Here we turn to 9 point defects in crystals that contain ruthenium. Their substitution energy and change in volume per atom, as listed in the table, come from calculations with MACE-MPA-0 performed in MACE.

\begin{tabular}{lrrrr}
\hline
crystal & crystal structure & defect & substitution energy (eV) & change in volume (\%) \\
\hline
Ru4SiGe3 & R3 & Bi-doped, cell of 32 atoms & 2.666 & 2.70 \\
Al4RuMo & Cmmm & Pb-doped, cell of 36 atoms & 2.323 & 1.80 \\
AlRu2Mo & Heusler & In-doped, cell of 32 atoms & 1.783 & 1.50 \\
IrRu & Cm & Au-doped, cell of 30 atoms & 1.497 & 0.66 \\
VFeRu2 & Heusler & Mo-doped, cell of 32 atoms & 1.047 & 0.66 \\
TaRu & R-3m & Sc-doped, cell of 32 atoms & -0.336 & 0.24 \\
ThRu2 & I4\_1/amd & Pt-doped, +1\% biaxial strain in the (001) plane, cell of 24 atoms & -1.339 & 0.22 \\
LaAl2Ru2B & P4/mmm & Pt-doped, cell of 24 atoms & -0.493 & 0.21 \\
TiNbAl2Ru4 & R-3m & Zn-doped, cell of 32 atoms & 1.705 & 0.13 \\
\hline
\end{tabular}

Broadly speaking, substitution energy and change in volume per atom move together: the crystals whose substitution energy is higher mostly show a larger change in volume per atom. A comparison of Zn-doped TiNbAl2Ru4 with Sc-doped TaRu runs the other way. With 1.705 eV against -0.336 eV, the substitution energy of Zn-doped TiNbAl2Ru4 is higher, while its change in volume per atom, 0.13 % against 0.24 %, is smaller. The largest change in volume per atom in the table, 2.70 %, belongs to Bi-doped Ru4SiGe3, whereas Zn-doped TiNbAl2Ru4 has the smallest, 0.13 %.

Each defect is taken as neutral, and its energy is stated for atoms exchanged with the pure elements.